Calculated band gaps are given for 8 crystals with the zinc-blende structure, using AM05 as implemented in Elk. Geometry relaxation had been carried out with PBEsol before these calculations. Unlike the other columns, the mean atomic mass comes from the formula alone.

```
crystal  band gap (eV)  mean atomic mass (u)
ZnS               2.21                  48.7
AgCl              1.19                  71.7
CdS               1.12                  72.2
CdTe              0.72                 120.0
ZnSe              1.33                  72.2
AlP               1.52                  29.0
BAs               1.12                  42.9
CdSe              0.58                  95.7
```

A higher mean atomic mass mostly goes with a smaller band gap, though not in every case. For ZnSe and BAs, the trend is reversed: 72.2 u against 42.9 u in mean atomic mass, but 1.33 eV against 1.12 eV in band gap, so the band gap of ZnSe is larger.